Calculations with PBEsol in Quantum ESPRESSO supply the maximum atomic spin moment and surface energy of the 11 films that contain ruthenium gathered in the following table.

| crystal | crystal structure | film | max. spin moment of an atom (μB) | surface energy (J/m²) |
|---|---|---|---|---|
| CoIr2Ru(010) | Cm | 5.4 Å | 1.721 | 3.45 |
| CoRu3(100) | Imm2 | 4.0 Å | 1.668 | 3.38 |
| Co3IrRu(110) | I4mm | 5.5 Å | 1.877 | 3.12 |
| Co4Ru(001) | C2/m | 10.5 Å | 1.751 | 3.12 |
| CoRu(11-20) | R-3m | 5.2 Å | 1.646 | 3.00 |
| Co2RhRu2(11-20) | R3m | 5.2 Å | 1.794 | 2.93 |
| Co2Ru(0001) | CdI2 type | 6.1 Å | 1.443 | 2.77 |
| Fe2Ni3Ru(110) | P4/mmm | 3.5 Å | 2.900 | 2.70 |
| Co5Ru(100) | C2/m | 6.1 Å | 1.889 | 2.65 |
| CoRuSi2(001) | P2_1 | 9.1 Å | 0.001 | 2.11 |
| TiRuO4(010) | Cmmm | 13.2 Å | 0.492 | 0.65 |

No clear connection between the surface energy and the maximum atomic spin moment appears in these data. Between CoRuSi2(001) and Fe2Ni3Ru(110) lies the full spread in maximum atomic spin moment, from 0.001 μB to 2.900 μB.